# Volume per atom and density of crystals with the wurtzite structure

Below you'll find 9 crystals with the wurtzite structure with their volume per atom and density. These are calculated values. The method was PBEsol+D3, run in GPAW. The mean atomic mass column comes straight from the formula, not from any calculation.

```
crystal  mean atomic mass (u)  volume per atom (Å³)  density (g/cm³)
CdSe                    95.69                 27.12             5.86
InP                     72.90                 24.83             4.88
CdS                     72.23                 23.95             5.01
ZnS                     48.72                 18.72             4.32
GaN                     41.87                 11.66             5.96
ZnO                     40.69                 11.66             5.79
MgS                     28.18                 22.11             2.12
SiC                     20.05                 10.32             3.23
BN                      12.41                  5.82             3.54
```

Crystals with a larger volume per atom mostly have a higher mean atomic mass as well. It is a tendency, not a strict rule. Against this, MgS has a larger volume per atom than GaN (22.11 Å³ against 11.66 Å³). Its mean atomic mass, 28.18 u, is lower than that of GaN, 41.87 u. The largest volume per atom belongs to CdSe, with 27.12 Å³. The smallest belongs to BN, with 5.82 Å³.